# Calculated change in volume per atom and distance to the site's neighbours for point defects in crystals that contain selenium

All values in the following table come from PBE+D3(BJ) calculations in VASP and give the change in volume per atom and distance to the site's neighbours of 10 point defects in crystals that contain selenium.

```
crystal,crystal structure,defect,change in volume (%),mean distance to neighbours (Å)
Mo4Se5S3,P3m1,11.1% P,-0.802,2.44
HfSeS,P3m1,25% As,-2.400,2.74
BiSbTe2Se,Pm,12.5% I,1.823,3.40
Al2SeS,R3m,6.25% Fe,-0.739,2.38
TaMoSe2S2,P3m1,"25% Cl, −1.5% biaxial strain in the (0001) plane",0.373,2.55
Mo2SeS3,C2/m,"Fe-doped, cell of 24 atoms",-0.673,2.36
Sb4Te3Se3,C2/m,8.33% Cl,1.102,2.94
HfSnSe2S2,Pm,"Ti-doped, cell of 24 atoms",-1.664,2.53
WSeS,P3m1,8.33% Bi,1.710,2.86
Sn2SeS3,P3m1,16.7% Bi,2.626,3.11
```

As a rule of thumb for this table, a larger change in volume per atom goes along with a larger distance to the site's neighbours, though not in every case. The tendency does not hold for Fe-doped Mo2SeS3 and HfSeS with 25% As. Although the change in volume per atom of Fe-doped Mo2SeS3 is larger (-0.673 % against -2.400 %), its distance to the site's neighbours is smaller than that of HfSeS with 25% As (2.36 Å against 2.74 Å).